**Crystals of space group P4/mmm: calculated Poisson's ratio and minimum optical phonon frequency**

For 18 crystals of space group P4/mmm, Poisson's ratio and minimum optical phonon frequency were computed using PET-OMat-S in UPET, and the results are collected below.

| crystal | Poisson's ratio | min. optical phonon at Γ (cm⁻¹) |
|---|---|---|
| Co2IrRu | 0.24 | 134 |
| ZrRuSi2 | 0.41 | −91 |
| Ti2CuMo | 0.38 | 125 |
| HfRuN2 | 0.30 | −128 |
| NbAlPb2O6 | 0.26 | −79 |
| Ti2AuPt | 0.32 | 70 |
| Al4Ni3Cu | 0.30 | 110 |
| HfZnPd6 | 0.34 | 53 |
| CsYSn2O6 | 0.25 | −151 |
| HfTaC2 | 0.21 | 159 |
| Mn6FePtN2 | 0.26 | 80 |
| MoSeO2 | 0.25 | −222 |
| InNiCu2 | 0.34 | 115 |
| Ti2Ru3W | 0.30 | 100 |
| Pb2TeS | 0.29 | −83 |
| Cu3Ru | 0.36 | 109 |
| Li2InSb | 0.29 | 63 |
| InNi2Au | 0.33 | 92 |

The minimum optical phonon frequency ranges from −222 cm⁻¹ for MoSeO2 to 159 cm⁻¹ for HfTaC2. Plotted against each other, minimum optical phonon frequency and Poisson's ratio show no clear pattern for these crystals. Mean minimum optical phonon frequency: −151 cm⁻¹ for the 3 crystals that contain oxygen, 61 cm⁻¹ for all others. Phonon table: frequencies listed as negative are imaginary. An imaginary frequency shows that this form of the structure is not stable.